The minimum direct gaps shown for the following 11 crystals that contain tellurium were obtained by calculation, with LDA (VWN) as the method and FLEUR MaX-R8.1 as the code. Before these calculations, all structures were relaxed with PBE+D3(BJ). The column for mean atomic mass needs no calculation, since the formula determines it.

| crystal | minimum direct gap (eV) | mean atomic mass (u) |
|---|---|---|
| MgTe (rock salt) | 2.2 | 75.95 |
| Mo2TeSe2S (P3m1) | 1.4 | 84.92 |
| MoTeS (R3m) | 1.2 | 85.20 |
| Ga4Te3S (P3m1) | 0.5 | 86.72 |
| W2TeS3 (P3m1) | 1.1 | 98.58 |
| WTeS (P6_3mc) | 1.4 | 114.50 |
| Sb2Te2Se (R3m) | 0.2 | 115.54 |
| InBiTeSe2 (R3m) | 0.4 | 121.87 |
| TeI2 (rutile) | 0.6 | 127.13 |
| Bi2Te2Se (R3m) | 0.3 | 150.43 |
| HgTe (P3_221) | 0.6 | 164.09 |

The minimum direct gap is largest for MgTe and smallest for Sb2Te2Se, with values of 2.2 eV and 0.2 eV. On the whole, the mean atomic mass and the minimum direct gap move in opposite directions: a higher mean atomic mass mostly goes with a smaller minimum direct gap. One exception is HgTe. Its mean atomic mass of 164.09 u is higher than the 115.54 u of Sb2Te2Se, but its minimum direct gap, 0.6 eV, is larger than that of Sb2Te2Se, 0.2 eV. The same kind of exception appears for WTeS and Ga4Te3S. Of the two, WTeS has the higher mean atomic mass, 114.50 u against 86.72 u, but its minimum direct gap is larger: 1.4 eV against 0.5 eV for Ga4Te3S. Compare WTeS (mean atomic mass 114.50 u, minimum direct gap 1.4 eV) with Sb2Te2Se (mean atomic mass 115.54 u, minimum direct gap 0.2 eV): the first property is nearly equal, the second is not.